Screening results: electronic permittivity, static permittivity and density for crystals that contain bromine

Using Quantum ESPRESSO with PBEsol, we computed the electronic permittivity, static permittivity and density for a set of 11 crystals that contain bromine, listed in the table that follows.

```
crystal       structure  electronic relative permittivity  static relative permittivity  density (g/cm³)
Tl3IBr2           P-6m2                               5.6                            18              6.8
Cs2AgBiBr6        Fm-3m                               5.5                            16              5.0
Ba2BrClF2          P4mm                               3.2                             9              5.0
Cs2IBr          Heusler                               3.3                             9              4.7
SrBr2          fluorite                               3.4                             8              4.2
SrCaBrN            P2/m                               5.1                            17              4.2
RbBr          CsCl type                               3.0                             8              4.1
NaBr          CsCl type                               3.2                            18              3.5
Na3BrCl2           Immm                               2.7                             6              2.6
K2BrCl             C2/m                               2.5                             5              2.5
NaBr        zinc blende                               2.3                             4              2.4
```

There is a general tendency for a higher electronic permittivity to come with a higher density, with some exceptions. Compare Ba2BrClF2 with SrCaBrN: the density is higher for Ba2BrClF2 (5.0 g/cm³ against 4.2 g/cm³), while the electronic permittivity is lower (3.2 against 5.1). The density spans from 2.4 g/cm³ for NaBr (zinc blende) up to 6.8 g/cm³ for Tl3IBr2. For the 3 entries that contain sodium, the mean density comes to 2.8 g/cm³, while the remaining crystals average 4.6 g/cm³.